Elastic constant C12 and transverse speed of sound of crystals of space group P6_3mc

This table covers 13 crystals of space group P6_3mc. Its columns give the elastic constant C12 and transverse speed of sound, computed with r2SCAN using VASP 6.6.1.

| crystal | C12 (GPa) | transverse speed of sound (km/s) |
|---|---|---|
| Si2SnC3 | 97 | 5.47 |
| Ga4SbN3 | 86 | 2.92 |
| Si2PbC3 | 87 | 4.36 |
| KSnAs | 18 | 2.15 |
| Ga4SbP3 | 47 | 3.28 |
| Ga4SbAs3 | 42 | 2.83 |
| SiGe | 45 | 4.02 |
| KSnP | 21 | 2.45 |
| SiSn | 39 | 3.07 |
| MgCd2Te3 | 33 | 1.64 |
| KGeSb | 17 | 2.17 |
| AlGaInSb3 | 33 | 2.34 |
| Si2GeC3 | 106 | 6.68 |

The transverse speed of sound and the elastic constant C12 tend to move together. A higher transverse speed of sound usually comes with a higher elastic constant C12. There can be exceptions. SiGe and Ga4SbN3 break the pattern. The transverse speed of sound of SiGe is higher: 4.02 km/s against 2.92 km/s. But its elastic constant C12 is lower: 45 GPa against 86 GPa. Si2GeC3 has the highest elastic constant C12 here, 106 GPa. KGeSb has the lowest, 17 GPa.